Shear modulus and elastic constant C44 across a set of crystals that contain copper

The values in this table were calculated, not taken from elsewhere: shear modulus and elastic constant C44 for 13 crystals that contain copper, from PBE runs in VASP 6.6.1.

```
crystal       structure  shear modulus (GPa)  C44 (GPa)
Cu4Br3Cl          Pm-3m                   10      12.61
InCuSe2        P6_3/mmc                   10       2.60
NaCuF2           P4/mmm                   13      20.34
CuHg          CsCl type                   19      36.62
CdCu          CsCl type                   26      56.41
ZnCu          CsCl type                   33      83.32
MgCuSn     half-Heusler                   35      36.28
Al5Ni2Cu3        P4/mmm                   56     102.81
Al2CoCu         Heusler                   64     109.52
Al2CuAgO4         P-6m2                   67      26.86
AlCoCu             I4mm                   73     117.85
Co2Cu         CdI2 type                   82      64.06
Al2CuRu          P4/mmm                   83      99.93
```

Of all the crystals in the table, AlCoCu came out with the highest elastic constant C44, 117.85 GPa, while InCuSe2 came out with the lowest elastic constant C44, 2.60 GPa. There was a general tendency for a higher shear modulus to go with a higher elastic constant C44. This did not hold for Al2CuAgO4 compared with ZnCu. With a higher shear modulus of 67 GPa against 33 GPa, Al2CuAgO4 still had a lower elastic constant C44, 26.86 GPa against 83.32 GPa. The comparison of Co2Cu with Al5Ni2Cu3 was one more case that did not follow the trend. The shear modulus was higher for Co2Cu, at 82 GPa compared with 56 GPa for Al5Ni2Cu3, yet the elastic constant C44 of Co2Cu was lower, at 64.06 GPa compared with 102.81 GPa.